## Crystals of space group Cm: estimated Vickers hardness, bulk modulus and density

Below are the estimated Vickers hardness, bulk modulus and density of 8 crystals of space group Cm. All values were calculated at the PET-OMat-S+D3(BJ) level with UPET 0.3.1.

| crystal | estimated Vickers hardness (GPa) | bulk modulus (GPa) | density (g/cm³) |
|---|---|---|---|
| GaIn5As6 | 4.0 | 55.9 | 5.48 |
| Al2GaIn2N5 | 13.3 | 160.2 | 5.61 |
| Al4B3P7 | 10.5 | 111.0 | 2.64 |
| Al2Ga5InAs8 | 5.5 | 64.9 | 4.92 |
| AlGa5Sb6 | 4.5 | 49.1 | 5.31 |
| AlGa2In2AsP4 | 5.8 | 72.0 | 4.36 |
| AlGaB2N4 | 24.5 | 250.0 | 4.37 |
| AlGaInN3 | 13.0 | 162.7 | 5.66 |

- The highest density in the table belongs to AlGaInN3 (5.66 g/cm³), and the lowest to Al4B3P7 (2.64 g/cm³).
- In this set of crystals, the density and the bulk modulus do not appear to be related in any clear way.
- AlGa2In2AsP4 and AlGaB2N4 have nearly the same density (4.36 g/cm³ and 4.37 g/cm³), but clearly different bulk moduli (72.0 GPa and 250.0 GPa).